We use VASP 6.6.1 with HSEsol to calculate the band gaps of 15 crystals that contain boron. The table shows the results. For the geometry, we rely on a prior relaxation with PBEsol. The column for mean atomic mass needs no calculation, since the formula alone determines it.

```
crystal      structure  mean atomic mass (u)  band gap (eV)
AlB2Sb2P          P3m1                  53.8            0.0
GaB2As3         Cmc2_1                  52.7            1.5
AlBAs2           P-4m2                  46.9            1.3
Y2GaBN4             Pm                  39.3            2.8
BaSnB2O6           R-3                  37.4            5.6
Sc2InBN4            Cm                  33.9            1.9
ZrBN2Cl          I-4m2                  33.1            3.8
AlInB2N4          P3m1                  27.4            2.0
AlBP2            P-4m2                  24.9            1.2
AlBP2              R3m                  24.9            1.1
VMnB2O6            R-3                  22.3            0.0
BP             WC type                  20.9            0.0
BP         zinc blende                  20.9            1.9
ScAl2B3N6         P31m                  17.9            4.8
AlBN2            P-4m2                  16.5            4.3
```

Here only one element changes, each time to the one below it in the same group, and the band gap goes up at some steps and down at others (AlBN2 4.3 eV, AlBP2 (P-4m2) 1.2 eV, AlBAs2 1.3 eV). We find no clear connection between the mean atomic mass and the band gap of these crystals. Taking the 5 crystals that contain phosphorus as one group, we obtain a mean band gap of 0.8 eV. The other crystals give 2.8 eV. The calculations leave open whether each crystal can be made. Some of them are known only on paper.